Calculated layer spacing and band gap of sheets that contain indium

This table covers 14 sheets that contain indium. The layer spacing and band gap shown for each were computed with PBE+D3(BJ), and the runs were done in VASP 6.6.1.

| crystal | form | layer spacing (Å) | band gap (eV) |
|---|---|---|---|
| InTe | turned 180°, Te over a hollow | 8.601 | 0.878 |
| InSbTe2S | 3 layers | 9.394 | 0.312 |
| InAgI4 | 2 layers | 6.744 | 0.596 |
| GaInSe2 | parallel, Se over Ga | 8.173 | 1.009 |
| AlIn3Bi2Sb2 | 2 layers | 4.970 | 0.000 |
| InSb | 2 layers | 4.933 | 0.000 |
| YInCl2 | turned 180°, Cl over Cl | 9.551 | 0.000 |
| GaInTeSe | parallel, Se over a hollow | 8.382 | 0.209 |
| In8Te2Se5S | 2 layers | 8.435 | 0.956 |
| ScInTe2S | parallel, S over In | 9.481 | 0.201 |
| MnInBiTe4 | 2 layers | 13.404 | 0.000 |
| InBiPCl | 3 layers | 7.647 | 0.000 |
| In4TeSe2S | 2 layers | 8.476 | 1.022 |
| InSb2Se4Br | 2 layers | 5.854 | 1.154 |

We see no clear trend linking the layer spacing to the band gap in this set.